## Table of band gaps for crystals that contain germanium

Here are 12 crystals that contain germanium with their band gaps. The values were calculated with PBEsol+D3, using GPAW 26.7.0. The structures were not relaxed with the same method. That step had been done with PBEsol beforehand. The mean atomic mass column did not need any calculation, since it comes straight from the chemical formula.

```
crystal             band gap (eV)  mean atomic mass (u)
Ge4SnPb5C2 (C2)              0.00                 122.4
Ge2SnPb2C (Imm2)             0.00                 115.1
GeSn2C (Pmn2_1)              0.00                  80.5
Cu3Ge (P-6m2)                0.00                  65.8
ZnGeSn2N4 (I-4)              0.00                  53.9
In2Ge2O7 (C2/m)              2.00                  44.3
GeSnO4 (Pmma)                1.07                  42.6
ZnGeN2 (Pna2_1)              1.87                  41.5
Ge2SnO6 (C2)                 2.60                  40.0
GeO2 (I4_1/amd)              2.16                  34.9
MgGeN2 (R-3m)                2.38                  31.2
Na2ZnGeO4 (C222_1)           2.62                  31.0
```

- There is a tendency for a higher mean atomic mass to go with a smaller band gap. It is a tendency, not a strict rule.
- An example that does not fit is In2Ge2O7, whose mean atomic mass of 44.3 u is higher than the 42.6 u of GeSnO4, while its band gap, at 2.00 eV, is larger than the 1.07 eV of GeSnO4.
- The 3 crystals that contain carbon have a mean band gap of 0.00 eV, the others one of 1.63 eV.